Here are the maximum shift of a host atom, defect formation energy and outward shift of the neighbours of 9 point defects in crystals that contain copper, as obtained from r2SCAN calculations with VASP.

```
crystal	crystal structure	defect	max. shift of a host atom (Å)	defect formation energy (eV)	mean outward shift of neighbours (Å)
Cu3N	ReO3 type	Cu vacancy, cell of 31 atoms	0.066	0.6	0.0
CdCu2GeSe4	I-42m	Cu-on-Ge antisite, cell of 32 atoms	0.141	1.0	0.0
Al5Cu	P-3m1	Cu-on-Al antisite (site 3 of 3), cell of 24 atoms	0.041	-0.1	0.0
CuBS2	I-42d	B-on-Cu antisite, cell of 32 atoms	0.227	4.7	-0.2
Al4Cu	I4/mmm	Al-on-Cu antisite, cell of 25 atoms	0.085	0.4	0.0
Cu7AgO4	R-3m	Cu vacancy (site 2 of 3), cell of 23 atoms	0.144	0.8	0.1
CuI	zinc blende	Cu vacancy, cell of 31 atoms	0.055	-1.1	0.0
Cu3Au	Cu3Au type	Au-on-Cu antisite, cell of 32 atoms	0.082	0.4	0.1
CuS	P6_3/mmc	S vacancy (5-fold site), cell of 35 atoms	0.618	3.0	-0.5
```

There is a tendency for the defect formation energy to be higher where the maximum shift of a host atom is larger. The trend breaks for the Al-on-Cu antisite in Al4Cu and the Cu vacancy in Cu3N. Although the Al-on-Cu antisite in Al4Cu has the larger maximum shift of a host atom of the two (0.085 Å and 0.066 Å), its defect formation energy is lower, at 0.4 eV against 0.6 eV. Of all entries, the B-on-Cu antisite in CuBS2 has the highest defect formation energy (4.7 eV), while the defect formation energy of the Cu vacancy in CuI is lowest (-1.1 eV).

The defect energies are for neutral defects, with atoms exchanged against the pure elements.